### Point defects in crystals that contain silicon: maximum gap near the Fermi level and maximum atomic spin moment

The maximum gap near the Fermi level and maximum atomic spin moment of 7 point defects in crystals that contain silicon were calculated with MS2 in VASP 6.6.1 and are gathered in the table that follows. Before these calculations, each structure was relaxed with PBEsol.

```
crystal     crystal structure                                      defect  max. gap near the Fermi level (eV)  max. spin moment of an atom (μB)
SiO2                   P3_121                                     5.56% N                                3.65                               0.6
Si3N4                   I-43d                 N vacancy, cell of 27 atoms                                1.99                               0.1
MgSiN2                  I-42d                 N vacancy, cell of 31 atoms                                1.83                               0.1
Ni2SiO4                spinel                  Ga-doped, cell of 28 atoms                                1.70                               1.6
SiGe2Sn3N8                 Pm  Ge vacancy (site 2 of 2), cell of 27 atoms                                0.55                               0.7
Si3GeO8                    C2  Si vacancy (site 1 of 2), cell of 23 atoms                                2.47                               0.8
HfSiC2                   P3m1                  In-doped, cell of 36 atoms                                0.64                               0.1
```

Across these crystals, knowing the maximum atomic spin moment says little about the maximum gap near the Fermi level. Taking only the 3 crystals that contain oxygen, the maximum gap near the Fermi level averages 2.61 eV, whereas the others average 1.25 eV.